Table of change in volume per atom, maximum gap near the Fermi level and distance to the site's neighbours for gallium-doped crystals

We computed the change in volume per atom, maximum gap near the Fermi level and distance to the site's neighbours of 11 gallium-doped crystals with PBE in VASP 6.6.1. The values are listed below.

| crystal | crystal structure | defect | change in volume (%) | max. gap near the Fermi level (eV) | mean distance to neighbours (Å) |
|---|---|---|---|---|---|
| Al2AsP | P-4m2 | Ga-doped, cell of 32 atoms | 0.036 | 1.27 | 2.4409 |
| MgZn5S6 | Cm | Ga-doped, cell of 36 atoms | 1.208 | 1.93 | 2.4408 |
| MgGeP2 | I-42d | Ga-doped, cell of 32 atoms | −0.513 | 1.00 | 2.4292 |
| HfSiC2 | R3m | Ga-doped, +2.25% biaxial strain in the (0001) plane, cell of 28 atoms | 0.019 | 1.38 | 2.1877 |
| ScAlIn2O6 | R3 | Ga-doped, cell of 40 atoms | 0.983 | 2.39 | 2.0330 |
| SnO2 | Cmmm | Ga-doped, −2.4% biaxial strain in the (110) plane, cell of 24 atoms | −0.335 | 1.17 | 2.0092 |
| Mg4Si3SnN8 | C2 | Ga-doped, cell of 32 atoms | 2.125 | 2.49 | 1.9804 |
| Li6ZnO4 | P4_2/nmc | Ga-doped, cell of 44 atoms | 1.643 | 3.33 | 1.9581 |
| MgZn2O3 | Cm | Ga-doped, cell of 36 atoms | 0.683 | 1.20 | 1.9105 |
| Si2GeN4 | Cc | Ga-doped, cell of 28 atoms | 0.813 | 3.29 | 1.9073 |
| SiO2 | P3_221 | Ga-doped, cell of 27 atoms | 3.615 | 5.11 | 1.8286 |

In most cases, a larger maximum gap near the Fermi level goes together with a larger change in volume per atom. Ga-doped HfSiC2 is an exception to this trend: its maximum gap near the Fermi level is larger than that of Ga-doped MgZn2O3 (1.38 eV against 1.20 eV), yet its change in volume per atom is smaller (0.019 % against 0.683 %). Of all entries, Ga-doped SiO2 shows the largest change in volume per atom, at 3.615 %, while Ga-doped MgGeP2 shows the smallest change in volume per atom, at −0.513 %. For the 4 crystals that contain silicon, the mean change in volume per atom comes to 1.643 %. The other crystals give a mean of 0.529 %.